**Work function and density of states near the Fermi level of films with (111) faces**

The table lists the work function and density of states near the Fermi level of 10 films with (111) faces, calculated with LDA in GPAW. The crystal structures were relaxed with PBEsol before these calculations.

```
crystal	crystal structure	film	work function (eV)	DOS within 0.2 eV of the Fermi level (states/eV per atom)
Zn2Ga4Au3(111)	–	10 Å, Zn at the surface	4.45	0.369
CoSi2(111)	–	12 Å, Si at the surface	5.19	0.518
MnBe3(111)	Cu3Au type	7.4 Å	5.23	0.564
CeMgAl6(111)	–	10 Å, Mg at the surface	4.17	0.924
Cu(111)	fcc	16.5 Å	5.16	0.307
W(111)	bcc	6.4 Å	4.37	0.948
Pd(111)	–	11 Å, Pd at the surface	5.62	2.209
CeAl3(111)	–	10 Å, Ce at the surface	3.59	1.438
V2Cr7(111)	–	7 Å, V at the surface	4.04	1.070
Au2Pd3(111)	–	11 Å, Au at the surface	5.61	1.220
```

Knowing the work function of a crystal in this table tells little about its density of states near the Fermi level. The density of states near the Fermi level is highest for Pd(111), at 2.209 states/eV per atom, and lowest for Cu(111), at 0.307 states/eV per atom.